Table of effective hole mass and band gap for crystals of three elements

The following table holds results for 9 crystals of three elements, namely their effective hole mass and band gap. These were computed with PBEsol in VASP 6.6.1.

```
crystal             hole mass (mₑ)  band gap (eV)
MgBrF (P6_3/mmc)             1.558           3.85
SrSeO3 (P2_1/m)              1.874           3.61
Sc5InO9 (Cm)                 1.182           3.31
Na3In2F5 (I4/mmm)            1.642           1.64
BaLi4P2 (I4_1/amd)           2.687           1.14
Ga3InN4 (I-42m)              0.265           0.99
LiPt2S3 (R-3m)               0.726           0.78
Al5Sb4As (R3m)               0.182           0.39
In6AsP5 (P-4m2)              0.082           0.38
```

The effective hole mass mostly follows the band gap, so that a larger band gap tends to come with a larger effective hole mass. BaLi4P2 and MgBrF are one counterexample. The band gap of MgBrF (3.85 eV) is larger than that of BaLi4P2 (1.14 eV), but the effective hole mass of MgBrF (1.558 mₑ) is smaller than that of BaLi4P2 (2.687 mₑ). Looking at the effective hole mass column, BaLi4P2 comes out on top with 2.687 mₑ and In6AsP5 at the bottom with 0.082 mₑ.